We calculated the density, lattice parameter a and band gap of 6 crystals with the wurtzite structure. The method was PBE0, and the program was VASP. Unlike the other columns, the mean atomic mass is not computed. It is fixed by the composition.

```
crystal	density (g/cm³)	a (Å)	mean atomic mass (u)	band gap (eV)
InAs	5.572	4.305	95	1.099
ZnS	4.064	3.828	49	4.042
InN	6.916	3.538	64	1.372
HgS	7.418	4.194	116	1.066
MgS	2.070	4.025	28	5.222
CdS	4.704	4.169	72	2.844
```

The lattice parameter a of InAs is the largest in this set, at 4.305 Å. At the other end, InN has a lattice parameter a of 3.538 Å. The mean atomic mass generally increases with the lattice parameter a. This holds for most, though not necessarily all, of the crystals. The trend does not hold for MgS and InN. MgS has a larger lattice parameter a than InN (4.025 Å and 3.538 Å). Its mean atomic mass of 28 u is still lower than the 64 u of InN. HgS and CdS are almost equal in lattice parameter a. They are far apart in mean atomic mass: 116 u against 72 u. Their values of lattice parameter a are 4.194 Å and 4.169 Å.